# Values of Debye temperature, mean nearest-neighbour distance and shear modulus in a set of crystals that contain aluminium

All entries in the table come from PBEsol calculations in VASP 6.6.1 and give the Debye temperature, mean nearest-neighbour distance and shear modulus of 15 crystals that contain aluminium.

\begin{tabular}{lrrr}
\hline
crystal & elastic Debye temperature (K) & mean nearest-neighbour distance (Å) & shear modulus (GPa) \\
\hline
AlB2N3 (I-4m2) & 1362.49 & 1.645 & 222.1 \\
MgZnAl4O8 (F-43m) & 782.72 & 1.923 & 101.5 \\
AlGaTeS2 (P4\_3) & 256.68 & 2.338 & 19.9 \\
Al2SeS (Pmn2\_1) & 261.82 & 2.368 & 14.7 \\
AlGa2InS6 (R3) & 348.51 & 2.403 & 32.2 \\
ZnAlInSe4 (I-4) & 235.42 & 2.447 & 21.5 \\
Al2GaCd3As3Se3 (Cm) & 259.45 & 2.485 & 26.4 \\
Al3In3SbAs3P2 (P31m) & 297.04 & 2.491 & 31.4 \\
Al4Ni3Pt (Cmmm) & 425.52 & 2.504 & 69.8 \\
Al4NiPtIrRu (Pmmm) & 421.35 & 2.535 & 92.4 \\
Al4NiRu3 (Im-3m) & 544.46 & 2.555 & 112.4 \\
Al2RhRu (Heusler) & 553.87 & 2.572 & 127.4 \\
Al4RuOs (C2/m) & 574.58 & 2.588 & 140.9 \\
MgAlSbTe (R3m) & 227.43 & 2.701 & 18.4 \\
AlPb3 (Cu3Au type) & 107.55 & 3.391 & 9.1 \\
\hline
\end{tabular}

Crystals with a higher shear modulus tend to have a higher Debye temperature as well. The trend does not hold for ZnAlInSe4 and Al2SeS, among others: ZnAlInSe4 has the higher shear modulus of the two (21.5 GPa against 14.7 GPa) but a lower Debye temperature (235.42 K against 261.82 K). The highest Debye temperature in the table belongs to AlB2N3 (1362.49 K), the lowest Debye temperature to AlPb3 (107.55 K).